Volume per atom and density in crystals of space group P3m1

Calculations with LDA in CP2K provide the volume per atom and density of the 11 crystals of space group P3m1 compiled below. Unlike the other quantities, the mean atomic mass is obtained from the formula rather than from the calculations.

| crystal | mean atomic mass (u) | volume per atom (Å³) | density (g/cm³) |
|---|---|---|---|
| Ge2SnPb5C4 | 112.3 | 20.171 | 9.25 |
| Mo2Se3S | 76.8 | 18.946 | 6.73 |
| MgCdHgTe3 | 120.0 | 33.530 | 5.94 |
| Ga3InSb2As2 | 89.7 | 26.357 | 5.65 |
| GaIn3As4 | 89.2 | 26.280 | 5.64 |
| In6As3P2N | 82.5 | 24.498 | 5.59 |
| TiAlCu | 46.1 | 13.900 | 5.51 |
| Sc2GaN3 | 33.6 | 12.983 | 4.30 |
| CdSiP2 | 50.6 | 20.885 | 4.02 |
| Si3Ge2C | 40.3 | 16.779 | 3.98 |
| AlGa3P4 | 45.0 | 19.787 | 3.78 |

Across the table, volume per atom and mean atomic mass tend to increase together: crystals with a larger volume per atom mostly have a higher mean atomic mass. GaIn3As4 and Ge2SnPb5C4 depart from this tendency. GaIn3As4 has the larger volume per atom (26.280 Å³ against 20.171 Å³), yet its mean atomic mass (89.2 u) is lower than that of Ge2SnPb5C4 (112.3 u). With 33.530 Å³, MgCdHgTe3 shows the largest volume per atom of the crystals listed, whereas Sc2GaN3 shows the smallest volume per atom, 12.983 Å³. For the 3 crystals that contain indium, the volume per atom averages 25.712 Å³. The other crystals average 19.623 Å³.

The calculations say nothing about whether all of these crystals can be made, and some of them exist only on paper.